### Computed electron affinity, minimum direct gap and ionisation energy, films with (110) faces

I used GPAW with PBE0@PBE to calculate the electron affinity, minimum direct gap and ionisation energy of the 11 films with (110) faces in this table. I did not relax the structures with the method used for these numbers. They were relaxed with LDA first.

| crystal | crystal structure | film | electron affinity (eV) | minimum direct gap (eV) | ionisation energy (eV) |
|---|---|---|---|---|---|
| In2SbAs(110) | – | 9 Å, As at the surface | 3.6 | 1.790 | 5.35 |
| GaSb(110) | zinc blende | 4.3 Å | 3.3 | 2.607 | 5.46 |
| SiS2(110) | I-42d | 17.1 Å | 3.6 | 4.269 | 7.81 |
| In5Bi2Sb3(110) | – | 11 Å, Bi at the surface | 3.1 | 1.678 | 4.76 |
| GaN(110) | zinc blende | 6.3 Å | 3.4 | 3.688 | 7.01 |
| CsRb2Cl3(110) | – | 8 Å, Rb at the surface | 0.7 | 6.272 | 7.02 |
| In5Sb3As2(110) | – | 11 Å, As at the surface | 3.7 | 1.590 | 5.25 |
| CsCl(110) | – | 8 Å, Cs at the surface | 0.5 | 6.320 | 6.81 |
| SiC(110) | zinc blende | 4.6 Å, H-capped | 1.9 | 4.545 | 6.26 |
| BaS(110) | rock salt | 8.9 Å | 1.1 | 3.934 | 4.93 |
| CaF2(110) | fluorite | 3.8 Å | 0.7 | 8.780 | 9.45 |

CaF2(110) has the largest minimum direct gap in the table, 8.780 eV, and In5Sb3As2(110) has the smallest minimum direct gap, 1.590 eV. Sorting by electron affinity roughly reverses the order by minimum direct gap, since larger electron affinities tend to come with smaller minimum direct gaps. SiS2(110) and In5Bi2Sb3(110) go against this. SiS2(110) has the larger electron affinity of the two, 3.6 eV compared with 3.1 eV, but its minimum direct gap, 4.269 eV, is larger than the 1.678 eV of In5Bi2Sb3(110). Mean minimum direct gap: 1.916 eV for the 4 crystals that contain antimony, 5.401 eV for the others.